## Computed minimum direct gap and ionisation energy, films with (010) faces

The table lists the minimum direct gap and ionisation energy of 13 films with (010) faces, calculated with LDA in VASP.

```
crystal,crystal structure,film,minimum direct gap (eV),ionisation energy (eV)
Sb4Te3S3(010),C2/m,8.1 Å,0.82,5.1
GaAlAs2(010),Cm,11.9 Å,1.48,5.4
HfSnS3(010),Pnma,3.7 Å,1.95,6.4
Sr3Ca2O5(010),C2/m,5.2 Å,1.32,3.4
La2S3(010),Pnma,6.1 Å,1.77,5.2
Ga2S3(010),Cc,9.5 Å,1.86,6.3
ZrHfO4(010),Pc,15.0 Å,3.55,7.4
Zn2CdHg2Te5(010),Cm,4.4 Å,1.73,5.3
V2O5(010),Pmmn,17.4 Å,1.03,6.5
TiO2(010),Pnma,5.5 Å,3.54,8.2
SiSn(010),Imm2,"8.4 Å, H-capped",0.21,4.3
AlGa2In2As5(010),Cm,8.2 Å,1.14,5.2
Ga2InAs3(010),Imm2,12.2 Å,0.76,5.1
```

TiO2(010) has the highest ionisation energy in the table, 8.2 eV. Sr3Ca2O5(010) has the lowest ionisation energy, 3.4 eV. As a tendency, the minimum direct gap is larger where the ionisation energy is higher. An exception: V2O5(010) has a higher ionisation energy than La2S3(010) (6.5 eV against 5.2 eV), and still its minimum direct gap of 1.03 eV is smaller than that of La2S3(010), 1.77 eV.